The 14 crystals of space group P3m1 in this table are compared by mean nearest-neighbour distance and density. The calculations used TPSS and were run in VASP. The mean atomic mass is obtained from the formula alone and is not an outcome of the calculations.

\begin{tabular}{lrrr}
\hline
crystal & mean nearest-neighbour distance (Å) & mean atomic mass (u) & density (g/cm³) \\
\hline
HgZnTe2 & 2.7244 & 130 & 6.61 \\
CdHgSeS & 2.6228 & 106 & 6.20 \\
Ge5Sn & 2.5176 & 80 & 5.18 \\
Zn2HgSeS2 & 2.4177 & 79 & 5.69 \\
Ni3PtSiGe & 2.3723 & 79 & 10.48 \\
GaInAsP & 2.4979 & 73 & 4.87 \\
AgGaS2 & 2.4551 & 60 & 5.25 \\
Al2GaAsP2 & 2.3921 & 43 & 3.35 \\
Si5Sn & 2.3918 & 43 & 3.19 \\
MgZn2S3 & 2.3639 & 42 & 3.33 \\
Al2InBP4 & 2.2624 & 38 & 3.19 \\
ZnSiN2 & 1.7843 & 30 & 4.75 \\
Al2InBN4 & 1.7955 & 29 & 4.59 \\
Al5InN6 & 1.9112 & 28 & 4.06 \\
\hline
\end{tabular}

Crystals with a higher mean atomic mass tend to have a higher density. Si5Sn and Al2InBN4 run against this tendency. Although the mean atomic mass of Si5Sn is higher, 43 u as against 29 u, its density (3.19 g/cm³) is lower than that of Al2InBN4 (4.59 g/cm³).

Compared with Al2InBN4, Si5Sn has heavier atoms and nevertheless a lower density. This is explained by the volume per atom, which is 22.491 Å³ for Si5Sn and 10.660 Å³ for Al2InBN4. In the ratio of mass to volume, the volume difference dominates. The 4 crystals that contain aluminium have a mean density of 3.80 g/cm³. For the others the mean is 5.55 g/cm³.